# Selected crystals that contain platinum and their calculated Fermi velocity and density of states near the Fermi level

This table gives calculated values of the Fermi velocity and density of states near the Fermi level for 8 crystals that contain platinum. The calculations used RPBE and were carried out in VASP. Prior to these calculations, the structures were relaxed with PBEsol. The column for mean atomic mass is derived from the composition of each crystal rather than from the calculations.

```
crystal    structure  mean Fermi velocity (×10⁵ m/s)  mean atomic mass (u)  DOS within 0.2 eV of the Fermi level (states/eV per atom)
NiPtSi2         P4mm                             5.7                    77                                                       0.25
AlPt3     Cu3Au type                             3.9                   153                                                       0.66
NiPtMo          Imm2                             4.2                   117                                                       0.67
AgPtRhBi       F-43m                             3.7                   154                                                       0.78
NaPtRhBi       F-43m                             2.7                   132                                                       0.87
LiPtRhBi       F-43m                             2.9                   128                                                       0.88
CdPtRhBi       F-43m                             3.5                   155                                                       0.89
AgPt3     Cu3Au type                             4.3                   173                                                       0.90
```

- In general, the density of states near the Fermi level tends to be higher where the mean atomic mass is higher.
- One deviation concerns AlPt3 and LiPtRhBi. The mean atomic mass is higher for AlPt3, at 153 u against 128 u, but the density of states near the Fermi level of AlPt3, 0.66 states/eV per atom, is lower than that of LiPtRhBi, 0.88 states/eV per atom.
- The values of the density of states near the Fermi level span the interval between 0.25 states/eV per atom, found for NiPtSi2, and 0.90 states/eV per atom, found for AgPt3.
- A comparison of averages gives a mean density of states near the Fermi level of 0.85 states/eV per atom for the 4 crystals that contain bismuth, against 0.62 states/eV per atom for all other entries.